**Calculated density of states near the Fermi level, distance to the site's neighbours and change in volume per atom for point defects in crystals that contain tantalum**

The density of states near the Fermi level, distance to the site's neighbours and change in volume per atom given below for 17 point defects in crystals that contain tantalum come from calculations with PBEsol in VASP 6.6.1.

| crystal | crystal structure | defect | DOS within 0.4 eV of the Fermi level (states/eV per atom) | mean distance to neighbours (Å) | change in volume (%) |
|---|---|---|---|---|---|
| Ta5Si3 | I4/mcm | 16.7% Sb | 0.4 | 2.71 | 3.90 |
| Ti3TaSi4 | Pmmm | 16.7% Zr | 0.6 | 2.84 | 2.76 |
| TiTaSi4 | F222 | 25% Zr | 0.3 | 2.72 | 1.63 |
| TaC | I4/mmm | P-doped, −1.6% biaxial strain in the (001) plane, cell of 32 atoms | 0.3 | 2.37 | 1.28 |
| TiTaSi2 | P-6m2 | 11.1% Zr | 0.5 | 2.84 | 1.26 |
| TaVBe2B2 | P-6m2 | W-doped, cell of 24 atoms | 0.2 | 2.38 | 1.09 |
| TaV2 | cubic Laves | 12.5% Sc | 1.4 | 3.00 | 0.99 |
| Ta3Nb2C5 | C2/m | 16.7% Hf | 0.3 | 2.25 | 0.94 |
| TaMo | Cmmm | 6.25% Nb | 0.7 | 2.80 | 0.48 |
| Hf2Ta3C5 | R-3m | 6.67% O | 0.3 | 2.36 | 0.17 |
| Ta2AsP | Imm2 | 10% Nb | 0.2 | 2.56 | 0.04 |
| Ti5TaAl2C4 | P3m1 | 12.5% Zn | 0.3 | 2.96 | -0.03 |
| TaVH | Cm | 12.5% Nb | 0.6 | 2.05 | -0.06 |
| ScTaGe2Te2 | P4mm | Ga-doped, cell of 24 atoms | 0.3 | 2.75 | -0.35 |
| Ta2NbC3 | P-3m1 | Mo-doped, cell of 24 atoms | 0.3 | 2.22 | -0.56 |
| TaNbC2 | R-3m | 25% N | 0.3 | 2.26 | -0.69 |
| Ta3Al2Mo3C4 | P3m1 | 25% Si | 0.5 | 2.84 | -0.82 |

Ta5Si3 with 16.7% Sb stands out with the largest change in volume per atom, 3.90 %, whereas the smallest value, -0.82 %, is found for Ta3Al2Mo3C4 with 25% Si. We see no clear connection between the change in volume per atom and the distance to the site's neighbours among these crystals. Taken as a group, the 4 crystals that contain silicon average 2.39 % in change in volume per atom, against 0.19 % for all other entries.